# Table of density of states near the Fermi level and mean nearest-neighbour distance for crystals of two elements

This table holds calculated density of states near the Fermi level and mean nearest-neighbour distance for 12 crystals of two elements. I ran the calculations in VASP at the N12 level. The column with the mean atomic mass is taken from the formula, not from the calculations.

```
crystal           DOS within 0.2 eV of the Fermi level (states/eV per atom)  mean atomic mass (u)  mean nearest-neighbour distance (Å)
BeTe (NiAs type)                                                        0.2                  68.3                                2.649
TaC (rock salt)                                                         0.3                  96.5                                2.205
Cu3Pd (I4/mmm)                                                          0.3                  74.3                                2.593
Au3Pd (I4/mmm)                                                          0.3                 174.3                                2.852
TiSi (Pnma)                                                             0.3                  38.0                                2.452
GaAs (NiAs type)                                                        0.4                  72.3                                2.635
VO2 (rutile)                                                            0.5                  27.6                                1.898
Nb2Mo3 (I4/mmm)                                                         0.5                  94.7                                2.734
W2Mo3 (I4/mmm)                                                          0.5                 131.1                                2.724
Ta2Mo3 (I4/mmm)                                                         0.6                 129.9                                2.731
VSe2 (rutile)                                                           0.9                  69.6                                2.389
Ni8W (I4/mmm)                                                           1.1                  72.6                                2.476
```

In most pairs of crystals, the one with the higher mean atomic mass also has the larger mean nearest-neighbour distance. The tendency does not hold for TaC and BeTe. The mean atomic mass of TaC is higher (96.5 u against 68.3 u), but its mean nearest-neighbour distance (2.205 Å) is smaller than that of BeTe (2.649 Å). A similar mean atomic mass does not mean a similar mean nearest-neighbour distance here: TaC (96.5 u) and Nb2Mo3 (94.7 u) have a mean nearest-neighbour distance of 2.205 Å and 2.734 Å. No crystal here has a mean nearest-neighbour distance above that of Au3Pd (2.852 Å) or below that of VO2 (1.898 Å).